**Computed maximum shift of a host atom and outward shift of the neighbours for point defects in crystals that contain bromine**

What we had here were 16 point defects in crystals that contain bromine, and for each of them we calculated the maximum shift of a host atom and outward shift of the neighbours with PBEsol, using the unnamed code.

| crystal | crystal structure | defect | max. shift of a host atom (Å) | mean outward shift of neighbours (Å) |
|---|---|---|---|---|
| RbAuIBr2 | P-1 | Au-on-I antisite, cell of 30 atoms | 0.9 | -0.29 |
| PaBr4 | I4_1/amd | Pa vacancy, cell of 29 atoms | 0.7 | 0.23 |
| K2AuBr4 | P4/mmm | Br-on-Au antisite, cell of 28 atoms | 0.6 | 0.62 |
| Cs3Rb3IBr2Cl3 | Cmm2 | Cs vacancy (next to 2 Br, 4 Cl, 4 Cs, 2 I and 2 Rb), cell of 35 atoms | 0.6 | -0.03 |
| MoTe4Br | – | Te vacancy (site 1 of 4), sheet, cell of 35 atoms | 0.5 | -0.22 |
| CsVBr3 | P6_3/mmc | V vacancy, cell of 29 atoms | 0.4 | 0.30 |
| Na2BrF | R-3m | Na vacancy, cell of 51 atoms | 0.3 | 0.31 |
| InSnPBr | R3m | Sn-on-P antisite, cell of 28 atoms | 0.3 | 0.16 |
| K4Br3Cl | Im-3m | K vacancy, cell of 31 atoms | 0.2 | 0.11 |
| Ca2CuBr2O2 | – | Ca vacancy, sheet, cell of 27 atoms | 0.2 | 0.19 |
| TiPBr | – | Br vacancy, sheet, cell of 35 atoms | 0.2 | 0.20 |
| Na6BrCl5 | C2/m | Na vacancy (next to 1 Br and 5 Cl), cell of 35 atoms | 0.2 | 0.08 |
| Li6PBrO5 | F-43m | P vacancy, cell of 51 atoms | 0.1 | -0.14 |
| CsLuAsBr | P-6m2 | Br vacancy, cell of 31 atoms | 0.1 | 0.00 |
| K2BrCl | P4/mmm | Cl vacancy, cell of 31 atoms | 0.1 | 0.08 |
| Na3Li3CdBr8 | C2/m | Cd-on-Na antisite (site 1 of 2), cell of 30 atoms | 0.1 | 0.04 |

The Br-on-Au antisite in K2AuBr4 stood out with the largest outward shift of the neighbours of the set, 0.62 Å, and the Au-on-I antisite in RbAuIBr2 with the smallest outward shift of the neighbours, -0.29 Å. Here outward shift of the neighbours did not follow maximum shift of a host atom in either direction in any clear way.